Computed Fermi velocity and density of states near the Fermi level of selected crystals of three elements

For 8 crystals of three elements, the table lists Fermi velocity and density of states near the Fermi level as calculated at the r2SCAN+rVV10 level in VASP 6.6.1. All structures used here had first been relaxed with PBEsol. The mean atomic mass is not a calculated result but follows directly from the formula.

```
crystal  structure  mean atomic mass (u)  mean Fermi velocity (×10⁵ m/s)  DOS within 0.2 eV of the Fermi level (states/eV per atom)
HfTiN2         R3m                 63.59                           5.219                                                       0.34
HfBe2Co    Heusler                 63.86                           4.601                                                       0.42
ZrNi2Sn    Heusler                 81.83                           4.007                                                       0.54
WMoSi2       P-3m1                 83.99                           3.410                                                       0.44
MnWSi2        Amm2                 73.74                           2.791                                                       0.56
TiMoN2         R3m                 42.96                           2.503                                                       0.52
ZrMoN2       P-6m2                 53.80                           2.327                                                       0.22
TiMoC         P3m1                 51.94                           2.067                                                       0.46
```

The mean atomic mass and the density of states near the Fermi level do not follow each other in any clear way here. MnWSi2 has the highest density of states near the Fermi level in the table, at 0.56 states/eV per atom, and ZrMoN2 the lowest, at 0.22 states/eV per atom.